Calculated maximum atomic spin moment, maximum gap near the Fermi level and distance to the site's neighbours for point defects in crystals that contain sulfur

This table holds calculated maximum atomic spin moment, maximum gap near the Fermi level and distance to the site's neighbours for 16 point defects in crystals that contain sulfur. The method was r2SCAN, and the unnamed program.

| crystal | crystal structure | defect | max. spin moment of an atom (μB) | max. gap near the Fermi level (eV) | mean distance to neighbours (Å) |
|---|---|---|---|---|---|
| NaCrS2 | R-3m | P-doped, cell of 28 atoms | 2.81 | 0.94 | 2.36 |
| Zn2AlCuS4 | I-42m | Ti-doped, cell of 40 atoms | 0.83 | 0.78 | 2.36 |
| RbLaS2 | R-3m | As-doped, cell of 28 atoms | 0.51 | 1.58 | 3.06 |
| Ca2CdHgS4 | P3m1 | As-doped, cell of 32 atoms | 0.40 | 0.46 | 2.73 |
| Mg2AlAgS4 | I-42m | Cu-doped, cell of 40 atoms | 0.39 | 2.56 | 2.32 |
| CdS | wurtzite | Cu-doped, cell of 36 atoms | 0.37 | 1.30 | 2.32 |
| Ga2TeS2 | I4_1md | 12.5% As | 0.36 | 1.32 | 2.43 |
| Sc2S3 | Fddd | Bi-doped, cell of 40 atoms | 0.35 | 0.33 | 2.97 |
| Mg6Se5S | C2/m | Sb-doped, cell of 48 atoms | 0.35 | 1.19 | 2.86 |
| ZnS | R3m | 5% Sb | 0.31 | 1.28 | 2.69 |
| MgCu2SiS4 | Pmn2_1 | Cl-doped, cell of 32 atoms | 0.28 | 1.11 | 2.53 |
| Cd3SeS2 | I-4m2 | P-doped, cell of 30 atoms | 0.25 | 1.10 | 2.52 |
| Y4Te4SeS | Imm2 | Bi-doped, cell of 30 atoms | 0.24 | 0.31 | 3.20 |
| CuCSN | R3m | 6.25% Cd | 0.19 | 1.22 | 2.31 |
| GeSnSeS3 | P1 | Br-doped, cell of 36 atoms | 0.16 | 0.79 | 2.73 |
| SiS2 | I-42d | Bi-doped, cell of 48 atoms | 0.14 | 1.81 | 2.59 |

No clear connection between the distance to the site's neighbours and the maximum atomic spin moment is apparent in these data. The largest maximum atomic spin moment in the table is that of P-doped NaCrS2, at 2.81 μB, and the smallest is that of Bi-doped SiS2, at 0.14 μB.